## Tabulated maximum atomic spin moment and gap between filled and empty levels of point defects in crystals that contain oxygen

For 10 point defects in crystals that contain oxygen, the maximum atomic spin moment and gap between filled and empty levels were calculated with PBEsol in GPAW with local orbitals. The results are given in the following table.

```
crystal	crystal structure	defect	max. spin moment of an atom (μB)	gap between filled and empty levels (eV)
SrBi2O6	P-31m	N-doped, cell of 27 atoms	0.34	1.05
Si2N2O	Cmc2_1	25% P	0.29	0.70
TiGe3O8	C2/m	12.5% N	0.32	0.49
BiFeO3	R3c	Fe-on-Bi antisite, cell of 30 atoms	3.77	0.48
SiGeO4	C222_1	Sb-doped, cell of 24 atoms	0.18	0.44
Si2SnO6	C2	Sn vacancy, cell of 35 atoms	0.49	0.22
Si3GeO8	P2/m	6.25% P	0.29	0.09
Fe2S3O12	R-3	Co-doped, cell of 34 atoms	3.96	0.00
Zn2GeSnO6	R3	Zn-on-Ge antisite, cell of 40 atoms	0.11	0.00
FeBO3	R-3c	O vacancy, cell of 39 atoms	3.71	0.00
```

The largest maximum atomic spin moment in the table belongs to Co-doped Fe2S3O12 (3.96 μB). The smallest belongs to the Zn-on-Ge antisite in Zn2GeSnO6 (0.11 μB). The maximum atomic spin moment and the gap between filled and empty levels of these crystals do not appear to be related in any clear way. The 3 crystals that contain iron have a mean maximum atomic spin moment of 3.81 μB, compared with 0.29 μB for the remaining crystals.